Calculations with r2SCAN in VASP provided the formation energy, volume per atom and density of 12 crystals of space group R-3 that contain oxygen, which are summarized in the table below. The mean atomic mass requires no calculation of the crystal. It is obtained from the formula alone.

| crystal | formation energy (eV/atom) | volume per atom (Å³) | mean atomic mass (u) | density (g/cm³) |
|---|---|---|---|---|
| BaBiO3 | -2.0331 | 16.6 | 78.9 | 7.88 |
| AlIn2RuO6 | -1.8961 | 10.9 | 45.4 | 6.93 |
| GaInO3 | -1.9551 | 11.2 | 46.5 | 6.89 |
| La2AlInO6 | -3.2217 | 12.5 | 51.6 | 6.88 |
| CoSnO3 | -1.5543 | 11.4 | 45.1 | 6.59 |
| Na2WSnO6 | -2.1696 | 11.7 | 44.5 | 6.31 |
| TiRuO3 | -2.1599 | 10.4 | 39.4 | 6.26 |
| SnPbB2O6 | -2.1812 | 12.1 | 44.4 | 6.07 |
| TiFeO3 | -2.5831 | 10.3 | 30.3 | 4.89 |
| CrGeO3 | -1.7948 | 12.7 | 34.5 | 4.52 |
| CsAlC2O6 | -2.1126 | 13.1 | 28.0 | 3.54 |
| CaMnC2O6 | -2.1223 | 11.2 | 21.5 | 3.18 |

Among these crystals, BaBiO3 has the highest density (7.88 g/cm³), while CaMnC2O6 has the lowest (3.18 g/cm³). The density and the mean atomic mass tend to rise together: a higher density usually comes with a higher mean atomic mass. An exception is found in AlIn2RuO6 and La2AlInO6. The density is 6.93 g/cm³ for AlIn2RuO6 and 6.88 g/cm³ for La2AlInO6, so AlIn2RuO6 has the higher density, while its mean atomic mass, 45.4 u, is lower than that of La2AlInO6, 51.6 u. Among the entries, 3 contain indium. Their mean density is 6.90 g/cm³, compared with 5.47 g/cm³ for the rest.